### Results for point defects in crystals that contain oxygen: maximum atomic spin moment and gap between filled and empty levels

For 7 point defects in crystals that contain oxygen I calculated the maximum atomic spin moment and gap between filled and empty levels with TASK, using GPAW. The results are in the table. The crystal structures had been relaxed with PBEsol before these calculations.

| crystal | crystal structure | defect | max. spin moment of an atom (μB) | gap between filled and empty levels (eV) |
|---|---|---|---|---|
| SiGeSn2O8 | Cmmm | Sn vacancy, cell of 23 atoms | 0.6 | 0.0 |
| ZrO2 | P4_2/nmc | Ni-doped, cell of 24 atoms | 2.2 | 0.1 |
| PbTiO3 | P4mm | 25% Bi | 0.2 | 0.5 |
| Al2O3 | C2/m | 16.7% N | 0.3 | 1.5 |
| ScAl2GaO6 | R3 | Sn-doped, cell of 40 atoms | 0.4 | 0.9 |
| SrTiO3 | I4/mcm | Re-doped, cell of 40 atoms | 2.8 | 0.0 |
| Li3CrO4 | Pmn2_1 | 6.25% F | 1.9 | 0.2 |

In terms of maximum atomic spin moment, Re-doped SrTiO3 was at the top with 2.8 μB and PbTiO3 with 25% Bi at the bottom with 0.2 μB. Crystals with a larger gap between filled and empty levels mostly had a smaller maximum atomic spin moment. Ni-doped ZrO2 and the Sn vacancy in SiGeSn2O8 did not fit this. The gap between filled and empty levels of Ni-doped ZrO2 was larger (0.1 eV against 0.0 eV), but its maximum atomic spin moment was larger, 2.2 μB against 0.6 μB.